Here we have 11 point defects in crystals that contain carbon. For each one the table gives the maximum gap near the Fermi level, distance to the site's neighbours and change in volume per atom. These are calculated values, from PBE runs in GPAW 26.7.0.

| crystal | crystal structure | defect | max. gap near the Fermi level (eV) | mean distance to neighbours (Å) | change in volume (%) |
|---|---|---|---|---|---|
| GeC | P6_3mc | B-doped, cell of 36 atoms | 1.8 | 1.76 | -2.67 |
| Cs4PdPtC4 | P-3m1 | 8.33% Ba | 1.4 | 3.73 | -1.99 |
| LiC | Immm | 6.25% Mg, −1.5% biaxial strain in the (100) plane | 3.1 | 2.17 | -0.94 |
| Si4SnC5 | I-4m2 | Sb-doped, cell of 50 atoms | 1.2 | 2.10 | -0.14 |
| CaBe2CS | P3m1 | P-doped, +1.2% biaxial strain in the (0001) plane, cell of 30 atoms | 1.2 | 2.19 | 0.11 |
| Si4GeC5 | I-4m2 | Ga-doped, cell of 50 atoms | 1.3 | 2.04 | 0.31 |
| HfSiC2 | P3m1 | Al-doped, cell of 32 atoms | 1.0 | 2.09 | 1.14 |
| SiC | I-4m2 | 12.5% B, +0.5% biaxial strain in the (001) plane | 0.6 | 1.95 | 1.79 |
| ZrSiC2 | P6_3mc | La-doped, cell of 32 atoms | 0.2 | 2.36 | 2.20 |
| GeSnC2 | P3m1 | 25% Sb | 0.6 | 2.16 | 4.55 |
| Si7SnC8 | Cm | 14.3% Bi | 0.8 | 2.27 | 9.17 |

In this set, Cs4PdPtC4 with 8.33% Ba has the largest distance to the site's neighbours: 3.73 Å. B-doped GeC lies at the other end, with 1.76 Å. In this table, knowing the distance to the site's neighbours of a crystal tells you little about its change in volume per atom. The two are not clearly linked. Take LiC with 6.25% Mg and GeSnC2 with 25% Sb. By distance to the site's neighbours they are almost twins, at 2.17 Å and 2.16 Å. By change in volume per atom they differ clearly, at -0.94 % and 4.55 %.